Point defects in crystals that contain antimony: change in volume per atom, distance to the site's neighbours and substitution energy from calculations

Let's start with the table. It holds the change in volume per atom, distance to the site's neighbours and substitution energy of 10 point defects in crystals that contain antimony, all computed with LDA in CP2K.

| crystal | crystal structure | defect | change in volume (%) | mean distance to neighbours (Å) | substitution energy (eV) |
|---|---|---|---|---|---|
| GaInSb2 | P3m1 | Cd-doped, cell of 36 atoms | -0.423 | 2.73 | 0.43 |
| AlIn2Sb2As | P3m1 | Mg-doped, +2% biaxial strain in the (0001) plane, cell of 24 atoms | 0.465 | 2.73 | 0.21 |
| GeSb2Te2S2 | R3m | Mg-doped, cell of 28 atoms | -1.798 | 2.79 | -1.71 |
| Sb2AsS2 | C2/m | Ge-doped, cell of 30 atoms | -0.210 | 2.60 | 0.69 |
| Sb2Te3 | R-3m | Se-doped, cell of 35 atoms | -0.729 | 2.81 | -0.07 |
| Mo3Sb7 | Im-3m | As-doped, cell of 40 atoms | -0.790 | 2.84 | -0.16 |
| Ge4Sb2Te7 | R-3m | Bi-doped, cell of 52 atoms | -0.584 | 2.92 | 0.80 |
| AlGa2SbAs2 | P3m1 | Cd-doped, cell of 24 atoms | 0.918 | 2.60 | 0.91 |
| GeSb4Te7 | P-3m1 | P-doped, cell of 36 atoms | -2.051 | 2.78 | 0.92 |
| Al2SbAs | P-4m2 | Ge-doped, cell of 32 atoms | 0.118 | 2.45 | 1.46 |

Of all the crystals here, Cd-doped AlGa2SbAs2 has the largest change in volume per atom, at 0.918 %, and P-doped GeSb4Te7 has the smallest, at -2.051 %. In general, a larger change in volume per atom comes with a smaller distance to the site's neighbours in this table, with some exceptions. Bi-doped Ge4Sb2Te7 and P-doped GeSb4Te7 go against the trend. Bi-doped Ge4Sb2Te7 has the larger change in volume per atom of the two (-0.584 % versus -2.051 %), but its distance to the site's neighbours of 2.92 Å is larger than the 2.78 Å we get for P-doped GeSb4Te7. Mg-doped AlIn2Sb2As and Ge-doped Sb2AsS2 break the pattern too. Mg-doped AlIn2Sb2As has the larger change in volume per atom of the two (0.465 % against -0.210 %), but its distance to the site's neighbours of 2.73 Å is larger than the 2.60 Å of Ge-doped Sb2AsS2. If we split the table, the 3 crystals that contain aluminium average 0.500 % in change in volume per atom, and the others average -0.941 %. Each defect is neutral, and its energy is given for atoms exchanged with the pure elements.